## Table of volume per atom, formation energy and density for crystals that contain carbon

For 9 crystals that contain carbon, the volume per atom, formation energy and density were computed with optB88-vdW using SIESTA 5.4.2, and the results are collected in the following table.

```
crystal             volume per atom (Å³)  formation energy (eV/atom)  density (g/cm³)
SiC (P3m1)                        11.678                       0.489             2.85
Cs3NbAl2C3 (P-62m)                22.860                       0.239             4.69
SiSnC2 (R3m)                      13.702                       0.402             5.18
TaSi4Ge2C3 (R3m)                  14.755                       0.110             5.34
Zr6PC2N (R3)                      16.472                      -1.055             6.21
Nb2C (P-31m)                      14.170                      -0.572             7.73
ZrHf2C3 (I4/mmm)                  12.774                      -1.109            10.49
Ta3MoC4 (Pm-3m)                   11.099                      -0.547            12.85
HfTa4NbC6 (P3m1)                  11.483                      -0.810            12.86
```

The formation energies roughly run against the densities, with the lower formation energies found mostly among the crystals of higher density. Compare Ta3MoC4 and Zr6PC2N: the density is higher for Ta3MoC4 (12.85 g/cm³ against 6.21 g/cm³), whereas the formation energy of Ta3MoC4 is higher (-0.547 eV/atom against -1.055 eV/atom). This does not follow the tendency. Separating the 3 crystals that contain silicon from the others gives mean formation energies of 0.334 eV/atom and -0.642 eV/atom, respectively. Of the crystals listed, SiC has the highest formation energy, 0.489 eV/atom, and ZrHf2C3 has the lowest formation energy, -1.109 eV/atom.